# Results for point defects in crystals that contain indium: defect formation energy and density of states near the Fermi level

The defect formation energy and density of states near the Fermi level of 11 point defects in crystals that contain indium were computed at the PBEsol level with Quantum ESPRESSO 7.5. The table below collects the results.

| crystal | crystal structure | defect | defect formation energy (eV) | DOS within 0.4 eV of the Fermi level (states/eV per atom) |
|---|---|---|---|---|
| In | R-3m | H interstitial, cell of 28 atoms | 0.788 | 0.43 |
| InTe | rock salt | In vacancy, cell of 31 atoms | -0.044 | 0.40 |
| Zr4AlInN2 | P-6m2 | Al-on-In antisite, −2% biaxial strain in the (0001) plane, cell of 32 atoms | 0.047 | 0.38 |
| Li2InIr | F-43m | In-on-Li antisite (next to 4 Ir and 4 Li), cell of 32 atoms | -0.523 | 0.33 |
| LiIn | CsCl type | Li-on-In antisite, cell of 32 atoms | -0.478 | 0.31 |
| Sc2InBiN4 | P4/mmm | N vacancy (next to 2 In and 4 Sc), cell of 31 atoms | 2.494 | 0.24 |
| AlInSbN | P3m1 | Sb-on-In antisite (3-fold site), cell of 32 atoms | 1.377 | 0.23 |
| YIn3N4 | Pm-3m | In-on-Y antisite, cell of 32 atoms | 3.510 | 0.22 |
| Ga3In2Sb5 | R3m | Ga interstitial, cell of 31 atoms | 1.341 | 0.20 |
| InN | rock salt | C interstitial, cell of 33 atoms | 3.911 | 0.13 |
| ScZr2InN4 | R3m | Zr vacancy (site 2 of 2), cell of 31 atoms | 3.899 | 0.13 |

Crystals with a higher defect formation energy mostly had a lower density of states near the Fermi level. The H interstitial in In and the In-on-Li antisite in Li2InIr did not follow this tendency. The H interstitial in In had the higher defect formation energy of the two (0.788 eV against -0.523 eV), but its density of states near the Fermi level of 0.43 states/eV per atom was higher than the 0.33 states/eV per atom of the In-on-Li antisite in Li2InIr. A further case was recorded for the Al-on-In antisite in Zr4AlInN2 and the Li-on-In antisite in LiIn: although the defect formation energy of the Al-on-In antisite in Zr4AlInN2 (0.047 eV) was higher than that of the Li-on-In antisite in LiIn (-0.478 eV), the density of states near the Fermi level of the Al-on-In antisite in Zr4AlInN2 (0.38 states/eV per atom) was higher than that of the Li-on-In antisite in LiIn (0.31 states/eV per atom). All defects were treated as neutral. Their energies referred to atoms exchanged with the pure elements.